### Computed band gaps of crystals with the wurtzite structure

We ran PW91 calculations in Elk on 13 crystals with the wurtzite structure, and the table shows the resulting band gaps. The geometries were taken from an earlier relaxation with PBEsol. The mean atomic mass in the table was not calculated but simply worked out from each formula.

```
crystal,mean atomic mass (u),band gap (eV)
HgSe,140,0.000
CdTe,120,0.743
GaSb,96,0.000
CdSe,96,0.608
GaAs,72,0.430
CdS,72,1.179
ZnSe,72,1.368
MgSe,52,2.648
GaP,50,1.367
BP,21,1.035
AlN,20,4.213
MgO,20,3.525
BN,12,5.234
```

Crystals with a larger band gap mostly have a lower mean atomic mass, although the trend is not strict. One exception to this is ZnSe, which has a larger band gap than BP (1.368 eV against 1.035 eV), yet its mean atomic mass of 72 u is higher than the 21 u of BP. Splitting the table helps here: the 3 crystals that contain gallium reach a mean band gap of 0.599 eV, and the remaining ones 2.055 eV. A clean trend appears in the series GaP 1.367 eV, GaAs 0.430 eV, GaSb 0.000 eV: as one element is exchanged for the next one down its group, the band gap goes down at each step.